For 9 point defects in crystals that contain zinc, the maximum gap near the Fermi level and maximum atomic spin moment come from calculations with HSE03 in VASP. The table collects them. All structures come from an earlier relaxation with r2SCAN.

```json
[
  {"crystal": "Ba2ZnAsN", "crystal structure": "P2_1/m", "defect": "Al-doped, cell of 40 atoms", "max. gap near the Fermi level (eV)": 0.938, "max. spin moment of an atom (μB)": 0.017},
  {"crystal": "MgZnSe2", "crystal structure": "P3m1", "defect": "P-doped, cell of 36 atoms", "max. gap near the Fermi level (eV)": 2.174, "max. spin moment of an atom (μB)": 0.168},
  {"crystal": "ZnHgSeS", "crystal structure": "P3m1", "defect": "Cu-doped, cell of 36 atoms", "max. gap near the Fermi level (eV)": 0.618, "max. spin moment of an atom (μB)": 0.261},
  {"crystal": "Mg2ZnO3", "crystal structure": "P2_1/m", "defect": "Zn vacancy, cell of 23 atoms", "max. gap near the Fermi level (eV)": 4.293, "max. spin moment of an atom (μB)": 0.308},
  {"crystal": "Mg2ZnCd2Te5", "crystal structure": "Cm", "defect": "Cd vacancy (site 1 of 2), cell of 29 atoms", "max. gap near the Fermi level (eV)": 1.653, "max. spin moment of an atom (μB)": 0.323},
  {"crystal": "MgZnMo2O8", "crystal structure": "P2", "defect": "V-doped, cell of 24 atoms", "max. gap near the Fermi level (eV)": 2.651, "max. spin moment of an atom (μB)": 0.326},
  {"crystal": "MgZnO2", "crystal structure": "P3m1", "defect": "8.33% N", "max. gap near the Fermi level (eV)": 1.203, "max. spin moment of an atom (μB)": 0.531},
  {"crystal": "TiZn2O4", "crystal structure": "P4_322", "defect": "Sb-doped, cell of 28 atoms", "max. gap near the Fermi level (eV)": 3.018, "max. spin moment of an atom (μB)": 0.594},
  {"crystal": "MgZn2O3", "crystal structure": "P3m1", "defect": "16.7% N", "max. gap near the Fermi level (eV)": 0.246, "max. spin moment of an atom (μB)": 0.700}
]
```

The Zn vacancy in Mg2ZnO3 has the largest maximum gap near the Fermi level in the table, 4.293 eV. MgZn2O3 with 16.7% N has the smallest, 0.246 eV. No clear link between the maximum atomic spin moment and the maximum gap near the Fermi level appears in these results.